Below are 9 crystals of three elements with their refractive index and band gap. The values come from PBEsol calculations in VASP. Calculated band gaps from PBEsol are, as a rule, smaller than measured gaps.

| crystal | structure | long-wavelength refractive index | band gap (eV) |
|---|---|---|---|
| TiGeO4 | P6_3mc | 1.625 | 4.36 |
| InAlN2 | Cmmm | 2.715 | 1.61 |
| Cs3Sb2Br9 | P-3m1 | 2.148 | 1.74 |
| ZrSnO4 | I-4m2 | 2.070 | 3.24 |
| Al2GaN3 | P6_3mc | 2.221 | 3.16 |
| LiLaO2 | P6_3/mmc | 1.898 | 3.09 |
| NaYbTe2 | R-3m | 2.784 | 1.06 |
| Li2GeO3 | Cmc2_1 | 1.750 | 3.67 |
| Cs2PtI4 | P4/mmm | 1.849 | 1.42 |

The highest refractive index belongs to NaYbTe2 (2.784) and the lowest to TiGeO4 (1.625). Crystals with a higher refractive index mostly have a smaller band gap.

The tendency does not hold for Al2GaN3 and Cs2PtI4. Although Al2GaN3 has the higher refractive index of the two (2.221, 1.849), its band gap of 3.16 eV is larger than the 1.42 eV of Cs2PtI4. Crystals that contain oxygen (4 of them) have an average refractive index of 1.836, and the others one of 2.343.